The table lists the Poisson's ratio and Young's modulus of 16 crystals that contain tin, calculated with PBEsol in VASP 6.6.1.

```
crystal	structure	Poisson's ratio	Young's modulus (GPa)
CdSn2Cl6	P-31m	0.39	25.41
SnPbF4	P4/mmm	0.37	62.80
TaIrSn	half-Heusler	0.32	212.96
ZrSnO3	cubic perovskite	0.30	200.93
ZrHf2SnO8	Pmmm	0.30	256.37
In2CdSnAs2P2	Fmm2	0.30	72.15
ZrSnSe2S2	P-4	0.28	15.86
Rb2SnBr6	Fm-3m	0.28	16.89
MgSn3S4	Pm-3m	0.28	83.70
CsKSnCl6	F-43m	0.28	16.69
Hf2Ni2GeSn	P-4m2	0.25	218.06
Si3Sn2C	P321	0.25	136.11
Si5Sn	I-4m2	0.24	125.19
BaTi2SnO6	Amm2	0.24	120.75
Sc6InSnB2	Fm-3m	0.19	161.80
Ca6SiSnO2	Fm-3m	0.17	122.09
```

The data show no evident relation between the Poisson's ratio and the Young's modulus. Crystals that contain oxygen (4 in the table) average 175.03 GPa in Young's modulus, and the rest 95.64 GPa. ZrHf2SnO8 has the highest Young's modulus (256.37 GPa), while ZrSnSe2S2 has the lowest Young's modulus (15.86 GPa).